### Table of band gaps for crystals that contain iodine

Calculations with r2SCAN+D3(BJ), performed in GPAW, provide the band gaps of 17 crystals that contain iodine, which are shown in the table. The atomic positions and cell shapes were optimized in advance with another method, PBE+D3(BJ). The mean atomic mass is derived from the composition given by the formula, not from any calculation.

| crystal | band gap (eV) | mean atomic mass (u) |
|---|---|---|
| AuIO4 (I-42m) | 0.00 | 65 |
| BiI (zinc blende) | 0.00 | 168 |
| ZnB2I8 (P-3m1) | 0.58 | 100 |
| LiAuI4 (P2_1/c) | 0.62 | 119 |
| BiI (C2/m) | 0.84 | 168 |
| HgICl (P-4m2) | 1.18 | 121 |
| CuI (zinc blende) | 1.74 | 95 |
| Sn2I3Br (P3m1) | 1.96 | 116 |
| GaSbI3Cl3 (P3) | 2.01 | 85 |
| CuI (P4/nmm) | 2.01 | 95 |
| MgHgI4 (P-4m2) | 2.18 | 122 |
| InSbI3Cl3 (P3) | 2.30 | 90 |
| LiBiI4 (C2/m) | 2.30 | 121 |
| CdI2 (P-3m1) | 2.59 | 122 |
| Rb3HI2 (P4/mmm) | 3.73 | 85 |
| BeI2 (Ibam) | 4.23 | 88 |
| Sr2I3Br (P3m1) | 4.28 | 106 |

For the crystals listed, the band gap and the mean atomic mass appear to vary independently of each other.